Calculated mean nearest-neighbour distance and density for crystals that contain lithium

The mean nearest-neighbour distance and density of 9 crystals that contain lithium were computed in MACE 0.3.16 at the MACE-MPA-0 level and are listed here.

\begin{tabular}{lrrr}
\hline
crystal & structure & mean nearest-neighbour distance (Å) & density (g/cm³) \\
\hline
LiIn2Cu3 & P-3m1 & 2.556 & 6.307 \\
Sr2LiReO6 & I4/m & 2.062 & 6.101 \\
LiZn3 & P6\_3/mmc & 2.706 & 5.816 \\
LiNiO2 & I4\_1/amd & 1.943 & 4.581 \\
Li2CdSiO4 & Pmn2\_1 & 1.811 & 3.900 \\
LiFeF4 & I4\_1/amd & 1.878 & 3.324 \\
Li3ICl2 & I4/mmm & 2.537 & 2.854 \\
Li3As & Fm-3m & 2.664 & 2.730 \\
Li3As & Cu3Au type & 2.803 & 2.552 \\
\hline
\end{tabular}

No clear link between the density and the mean nearest-neighbour distance appears in these data.